The following table summarises calculated change in volume per atom, distance to the site's neighbours and substitution energy for 17 tellurium-doped crystals that contain phosphorus, obtained with PBEsol in the unnamed plane-wave code.

| crystal | crystal structure | defect | change in volume (%) | mean distance to neighbours (Å) | substitution energy (eV) |
|---|---|---|---|---|---|
| Ta2WMoP4 | Amm2 | Te-doped, cell of 24 atoms | 3.0 | 2.6380 | 3.1 |
| RuP3 | P-1 | Te-doped, cell of 48 atoms | 1.8 | 2.4569 | 2.9 |
| FeP | Pnma | Te-doped, +4.5% biaxial strain in the (001) plane, cell of 32 atoms | 1.3 | 2.4604 | 2.0 |
| Pd3P | Pnma | Te-doped, cell of 32 atoms | 2.8 | 2.6006 | 1.8 |
| Zn2Si2As3P | C2 | Te-doped, cell of 32 atoms | 2.7 | 2.6166 | 1.5 |
| Ga2PN | P3m1 | Te-doped, cell of 36 atoms | 3.0 | 2.5426 | 1.5 |
| CdSiP2 | I-42d | Te-doped, cell of 32 atoms | 2.0 | 2.7161 | 1.4 |
| CdP2 | Pna2_1 | Te-doped, cell of 24 atoms | 3.2 | 2.5925 | 1.3 |
| Cu3PS4 | Pmn2_1 | Te-doped, cell of 32 atoms | 2.7 | 2.4800 | 1.3 |
| AlInAsP | Pmm2 | Te-doped, cell of 32 atoms | 2.2 | 2.7844 | 1.1 |
| Ga3InP4 | Amm2 | Te-doped, cell of 32 atoms | 3.1 | 2.7052 | 1.0 |
| MgGeP2 | I-42d | Te-doped, cell of 32 atoms | 2.3 | 2.7322 | 0.9 |
| Mg2Si2AsP3 | C2 | Te-doped, cell of 64 atoms | 0.4 | 2.7134 | 0.9 |
| In3AgP2Se2 | P-4m2 | Te-doped, cell of 32 atoms | 2.9 | 2.8588 | 0.6 |
| Cr5P4I4 | P3m1 | Te-doped, cell of 26 atoms | -1.0 | 2.6759 | 0.6 |
| AlIn4Sb2P3 | R3m | Te-doped, cell of 30 atoms | 1.2 | 2.7985 | 0.2 |
| YAlAsP | Pmm2 | Te-doped, cell of 32 atoms | 1.6 | 2.8658 | 0.1 |

At 3.1 eV, the substitution energy of Te-doped Ta2WMoP4 is highest among these crystals, and at 0.1 eV, that of Te-doped YAlAsP is lowest. On the whole, the distance to the site's neighbours runs against the substitution energy, with crystals of higher substitution energy mostly showing a smaller distance to the site's neighbours. Comparing Te-doped Ta2WMoP4 with Te-doped Cu3PS4 shows a departure from the tendency: Te-doped Ta2WMoP4 has the higher substitution energy (3.1 eV versus 1.3 eV) but the larger distance to the site's neighbours (2.6380 Å versus 2.4800 Å). Averaged over the 3 crystals that contain aluminium, the substitution energy is 0.5 eV, compared with 1.5 eV for the others.